Reading a table of minimum direct gaps for crystals that contain gallium

We calculated the minimum direct gaps of 13 crystals that contain gallium with B3PW91, running the calculations in VASP 6.6.1. The table gathers the results. The geometry of each crystal comes from an earlier relaxation with r2SCAN, a separate method. The mean atomic mass in the table is not a result of the calculations. It follows directly from the chemical formula.

```
crystal,structure,minimum direct gap (eV),mean atomic mass (u)
LiGaO2,I4_1/amd,5.8,27.17
Ga2O3,C2/m,4.4,37.49
Ga2CuAgO4,P-6m2,3.3,46.86
Ga2S3,Imm2,3.1,47.13
ZnGaNO,Pmc2_1,2.9,41.28
Ga2Se3,Imm2,2.0,75.27
Ga4SbP3,P6_3mc,1.7,61.70
GaIn5P6,P3m1,1.6,69.14
Ga2Te3,Imm2,1.5,104.45
Ga4SbAs3,P6_3mc,1.2,78.18
GaIn5N6,P3m1,1.2,60.66
GaIn5As6,P3m1,0.6,91.11
GaIn5Sb6,P3m1,0.4,114.53
```

In this table, minimum direct gap and mean atomic mass tend to pull against each other, with a larger minimum direct gap in most cases pairing with a lower mean atomic mass. Ga2Se3 and GaIn5N6 run against this tendency. Ga2Se3 has the larger minimum direct gap of the two (2.0 eV and 1.2 eV), while its mean atomic mass is higher (75.27 u and 60.66 u). Scanning the minimum direct gap column, you will find the largest value for LiGaO2, at 5.8 eV, and the smallest for GaIn5Sb6, at 0.4 eV.